Results for crystals that contain indium: formation energy, density of states near the Fermi level and mean nearest-neighbour distance

The table lists the formation energy, density of states near the Fermi level and mean nearest-neighbour distance of 19 crystals that contain indium, as calculated with LDA in VASP 6.6.1.

| crystal | structure | formation energy (eV/atom) | DOS within 0.2 eV of the Fermi level (states/eV per atom) | mean nearest-neighbour distance (Å) |
|---|---|---|---|---|
| InAgO | P4/mmm | -0.37 | 0.23 | 2.2519 |
| In2Cu3Ag3 | Pmm2 | 0.01 | 0.32 | 2.6869 |
| In2AgSn | Cmmm | 0.08 | 0.47 | 2.9239 |
| Ga3In2Bi2As3 | R3m | -0.04 | 0.17 | 2.5758 |
| In2B2As3P | R3m | 0.28 | 0.19 | 2.1961 |
| Al2In2PN3 | Pmm2 | -0.64 | 0.08 | 2.0325 |
| GaIn2AsN2 | P3m1 | -0.18 | 0.09 | 2.1122 |
| GaIn2Sb2As | P3m1 | -0.07 | 0.09 | 2.6567 |
| In2Au | antifluorite | -0.27 | 0.34 | 2.8020 |
| LiIn2AgPt4 | P4/mmm | -0.47 | 0.27 | 2.7550 |
| In2CdSnO6 | P-6m2 | -1.62 | 0.10 | 2.0621 |
| Al3InC3 | P-6m2 | 0.31 | 0.27 | 2.0048 |
| InNi2As | Pmn2_1 | -0.31 | 0.32 | 2.3854 |
| InAuSn | Cm | -0.22 | 0.33 | 2.8169 |
| TiIn2NiO6 | P-6m2 | -2.10 | 0.15 | 1.9374 |
| ScIn3C3 | P-6m2 | 0.99 | 0.64 | 2.1378 |
| InCuSn2 | P4/mmm | 0.22 | 0.41 | 3.0774 |
| In2Au2PdSb | P-4m2 | -0.10 | 0.36 | 2.7569 |
| In3CoAu | P3m1 | -0.11 | 0.32 | 2.6639 |

The highest density of states near the Fermi level in the table is found for ScIn3C3 (0.64 states/eV per atom), the lowest for Al2In2PN3 (0.08 states/eV per atom). Where the mean nearest-neighbour distance is larger, the density of states near the Fermi level is usually higher too. One exception is given by LiIn2AgPt4 and ScIn3C3, with values of mean nearest-neighbour distance of 2.7550 Å and 2.1378 Å and values of density of states near the Fermi level of 0.27 states/eV per atom and 0.64 states/eV per atom. Here the crystal with the larger mean nearest-neighbour distance, LiIn2AgPt4, has the lower density of states near the Fermi level. The mean density of states near the Fermi level is 0.12 states/eV per atom for the 3 crystals that contain gallium and 0.30 states/eV per atom for all others. Although the mean nearest-neighbour distance is almost equal for In2Cu3Ag3 (2.6869 Å) and GaIn2Sb2As (2.6567 Å), the density of states near the Fermi level differs clearly, at 0.32 states/eV per atom against 0.09 states/eV per atom.